### Table: volume per atom and elastic constant C44 of crystals of space group P4/mmm

Each row of the table is one of 13 crystals of space group P4/mmm. The columns hold volume per atom and elastic constant C44, and these were computed in the chgnet package with CHGNet 0.3.0.

| crystal | volume per atom (Å³) | C44 (GPa) |
|---|---|---|
| Ba2BiSbO6 | 16.65 | 17.9 |
| Ta3Mo | 17.62 | 27.9 |
| TaAu | 17.70 | 42.7 |
| TiAg2MoO6 | 12.13 | 42.8 |
| BaCoCO2 | 13.14 | 48.7 |
| La2ScFeO6 | 12.96 | 54.0 |
| Ba2VNiO6 | 13.03 | 57.0 |
| KLaSn2O6 | 13.91 | 57.6 |
| Ba2TaFeO6 | 13.90 | 62.6 |
| VPbNO2 | 11.97 | 72.1 |
| Ca2VGeO6 | 11.16 | 78.4 |
| La2AlFeO6 | 11.66 | 81.1 |
| SrTiAl2O6 | 10.11 | 83.2 |

For most crystals here, the volume per atom and the elastic constant C44 change in opposite directions. A larger volume per atom usually comes with a lower elastic constant C44. The tendency does not hold everywhere. Take KLaSn2O6 and TiAg2MoO6. The volume per atom of KLaSn2O6 is 13.91 Å³ and that of TiAg2MoO6 is 12.13 Å³, so KLaSn2O6 has the larger volume per atom. Even so, the elastic constant C44 of KLaSn2O6 is higher than that of TiAg2MoO6, 57.6 GPa compared with 42.8 GPa. Although TiAg2MoO6 and VPbNO2 agree closely in volume per atom (12.13 Å³ against 11.97 Å³), they differ clearly in elastic constant C44. The values are 42.8 GPa and 72.1 GPa. Of all the crystals here, TaAu has the largest volume per atom, with 17.70 Å³. The smallest volume per atom is found for SrTiAl2O6, with 10.11 Å³. For the volume per atom, a mean of 16.41 Å³ holds for the 3 crystals that contain tantalum, and a mean of 12.67 Å³ for the others.